Calculated band gap and ionisation energy of films with (100) faces

Calculated with PBEsol in the unnamed code, the band gap and ionisation energy of 13 films with (100) faces are set out below.

| crystal | crystal structure | film | band gap (eV) | ionisation energy (eV) |
|---|---|---|---|---|
| LaTaO4(100) | I-4m2 | 8.0 Å | 3.5 | 6.00 |
| YTaO4(100) | P2_1 | 5.1 Å | 3.0 | 6.75 |
| SrCaTi2O6(100) | I-42m | 10.8 Å | 2.6 | 6.32 |
| LaTaSiGeO8(100) | I-4m2 | 10.4 Å | 2.6 | 6.94 |
| SrO2(100) | Cmcm | 12.9 Å | 2.5 | 4.06 |
| NbGaO4(100) | I-4m2 | 5.7 Å | 2.0 | 6.52 |
| Ag3PSe4(100) | Pmn2_1 | 3.9 Å | 1.2 | 5.36 |
| Si3Sn(100) | C2/m | 6.6 Å, H-capped | 1.1 | 4.73 |
| Sc4AlN5(100) | I4/m | 6.9 Å | 1.0 | 3.64 |
| In5As4P(100) | I-4 | 14.3 Å | 0.7 | 4.46 |
| Al3Ga2Sb5(100) | C2 | 19.4 Å | 0.5 | 4.63 |
| GeSn4Te5(100) | I4 | 9.8 Å | 0.5 | 4.36 |
| Mg4ZnO5(100) | C2/m | 17.2 Å | 0.3 | 4.30 |

There is a general tendency for a larger band gap to be accompanied by a higher ionisation energy. SrO2(100) is an exception: its band gap is larger than that of Al3Ga2Sb5(100) (2.5 eV against 0.5 eV), yet its ionisation energy is lower (4.06 eV against 4.63 eV). Of the crystals listed, LaTaSiGeO8(100) has the highest ionisation energy (6.94 eV) and Sc4AlN5(100) the lowest ionisation energy (3.64 eV). The mean ionisation energy is 6.56 eV for the 3 crystals that contain tantalum and 4.84 eV for the remainder.